Table of outward shift of the neighbours, gap between filled and empty levels and maximum atomic spin moment for hafnium vacancies

Calculations with PBEsol in Quantum ESPRESSO gave the outward shift of the neighbours, gap between filled and empty levels and maximum atomic spin moment of 8 hafnium vacancies. The table shows the results.

```
crystal	crystal structure	defect	mean outward shift of neighbours (Å)	gap between filled and empty levels (eV)	max. spin moment of an atom (μB)
Hf3TiO8	P-43m	Hf vacancy, cell of 23 atoms	0.23	0.00	0.46
HfSO	P2_13	Hf vacancy, cell of 23 atoms	0.13	0.00	0.02
ZrHf2TiO8	C2/m	Hf vacancy, cell of 35 atoms	0.18	0.00	0.51
Hf2SiGeO8	I-4	Hf vacancy (site 1 of 2), cell of 23 atoms	0.20	0.00	0.69
HfTiO4	C2/m	Hf vacancy, cell of 35 atoms	0.17	0.11	0.93
ZrHf3O8	P-4m2	Hf vacancy (site 2 of 2), cell of 47 atoms	0.09	0.14	0.57
Zr3HfO8	P-4m2	Hf vacancy, cell of 47 atoms	0.09	0.16	0.59
HfO2	P4_2/nmc	Hf vacancy, +3% biaxial strain in the (001) plane, cell of 23 atoms	0.15	0.21	0.57
```

The gap between filled and empty levels tends to fall as the outward shift of the neighbours rises. When the outward shift of the neighbours is larger, the gap between filled and empty levels is mostly smaller. The Hf vacancy in HfTiO4 and the Hf vacancy in HfSO go against this trend. The Hf vacancy in HfTiO4 has the larger outward shift of the neighbours of the two, 0.17 Å against 0.13 Å. Yet its gap between filled and empty levels is larger: 0.11 eV against 0.00 eV. The Hf vacancy in HfO2 and the Hf vacancy in ZrHf3O8 also break the trend. The Hf vacancy in HfO2 has the larger outward shift of the neighbours, 0.15 Å compared with 0.09 Å. But its gap between filled and empty levels, 0.21 eV, is larger than the 0.14 eV of the Hf vacancy in ZrHf3O8.